Calculations with PBE0@PBE in GPAW provided the electron affinity, ionisation energy and band gap of the 6 films that contain nitrogen in the table. The structures used in these calculations had previously been relaxed with r2SCAN.

\begin{tabular}{lrrrrr}
\hline
crystal & crystal structure & film & electron affinity (eV) & ionisation energy (eV) & band gap (eV) \\
\hline
AlN(10-10) & P6\_3/mmc & 14.3 Å & 2.020 & 5.776 & 3.756 \\
Al2GaInN4(100) & I-4 & 6.8 Å & 4.041 & 5.987 & 1.946 \\
GaN(110) & zinc blende & 11.1 Å & 3.489 & 6.947 & 3.458 \\
Ge3N4(0001) & P6\_3/m & 7.7 Å & 4.358 & 7.157 & 2.799 \\
Ge2N2O(110) & Cmc2\_1 & 4.9 Å & 3.797 & 7.874 & 4.077 \\
KNO3(11-20) & R3m & 5.5 Å & 1.617 & 7.954 & 6.338 \\
\hline
\end{tabular}

In general, the electron affinity is smaller where the band gap is larger. Compared with Al2GaInN4(100), Ge3N4(0001) has a larger band gap (2.799 eV against 1.946 eV) and nevertheless a larger electron affinity (4.358 eV against 4.041 eV). KNO3(11-20) has the largest band gap of all entries, 6.338 eV, while Al2GaInN4(100) has the smallest band gap, 1.946 eV.